Computed electron affinity, surface energy and mean nearest-neighbour distance for a set of films that contain hafnium

This step of the workflow collects the electron affinity, surface energy and mean nearest-neighbour distance of 15 films that contain hafnium, each calculated with PBEsol using Quantum ESPRESSO.

```
crystal         crystal structure    film  electron affinity (eV)  surface energy (J/m²)  mean nearest-neighbour distance (Å)
HfO2(010)                P2_12_12   7.7 Å                    1.83                    2.8                                1.997
HfTiO4(001)                  P2_1   5.1 Å                    1.81                    2.5                                1.886
HfPtGe(110)          half-Heusler  10.8 Å                    4.25                    2.2                                2.585
MgHf2O5(001)                 Cmcm  10.4 Å                    1.87                    1.8                                1.960
ZrHfO4(010)                    Pc   5.0 Å                    3.79                    1.7                                1.999
HfSiO4(110)                 F-43m  11.6 Å                    4.55                    1.6                                1.671
HfSO(001)                   P2_13   5.6 Å                    3.08                    1.4                                2.099
SrHfO3(001)                  Pnma   8.6 Å                    2.19                    1.4                                2.094
BaSrHf2O6(100)              I-42m   8.7 Å                    2.30                    1.3                                2.122
Hf3SiO8(100)                 Cmmm   9.9 Å                    4.58                    1.3                                1.904
HfSnO4(010)                P2_1/m   6.9 Å                    4.06                    1.2                                1.989
HfNbO4(100)               P-42_1m   9.6 Å                    3.99                    1.0                                1.953
Hf4P4C(100)                I4/mmm   9.1 Å                    4.34                    0.9                                2.387
HfSnS4(010)                    Pc  18.9 Å                    5.50                    0.5                                2.508
ZrHfSe4(100)                I-4m2  10.5 Å                    5.29                    0.3                                2.543
```

In this table, a higher surface energy mostly goes along with a smaller electron affinity. BaSrHf2O6(100) and HfPtGe(110) are one counterexample. The surface energy of HfPtGe(110) (2.2 J/m²) is higher than that of BaSrHf2O6(100) (1.3 J/m²), but the electron affinity of HfPtGe(110) (4.25 eV) is larger than that of BaSrHf2O6(100) (2.30 eV). HfSiO4(110) and HfNbO4(100) also depart from the tendency: the surface energy is higher for HfSiO4(110) (1.6 J/m²) than for HfNbO4(100) (1.0 J/m²), whereas the electron affinity is larger for HfSiO4(110) (4.55 eV) than for HfNbO4(100) (3.99 eV). If only the 11 crystals that contain oxygen are considered, the mean electron affinity is 3.10 eV. The remaining crystals give a mean of 4.84 eV.